Calculated degree of spin polarisation near the Fermi level and net spin moment per atom for crystals that contain nickel

Below, the degree of spin polarisation near the Fermi level and net spin moment per atom are listed for 16 crystals that contain nickel. These values were obtained from calculations with PBEsol in VASP.

```
crystal,structure,degree of spin polarisation (%),net moment per atom (μB)
MnFeNi2,F-43m,8.1,1.669
Fe5Ni3Pt2,P2/m,38.0,1.589
FeCo2Ni,Pmmm,68.0,1.578
FeNiPt,P3m1,58.0,1.243
MnFeNi3Pt3,P4mm,25.3,1.162
SmNiPtSi2,I4mm,79.7,1.124
Fe2Ni2Pd3Pt,Amm2,60.6,1.124
Fe3Ni3Sn2,P-6m2,43.4,0.885
MnAlNi6,P4/mmm,16.8,0.628
CoNi2Cu2,R-3m,64.2,0.524
Mn2Ni,P4/nmm,10.9,0.300
SrNiO2,P4/mmm,58.6,0.138
TiTlNi,P-62m,28.9,0.130
Ti4NiRu5,P4/mmm,12.2,0.128
AlNiBi2O6,R3,99.6,0.100
NiCu3Pt,R3m,42.6,0.085
```

When the crystals are compared by net spin moment per atom and by degree of spin polarisation near the Fermi level, no clear connection between the two is found. A mean net spin moment per atom of 1.321 μB is found for the 7 crystals that contain iron, compared with 0.351 μB for the rest.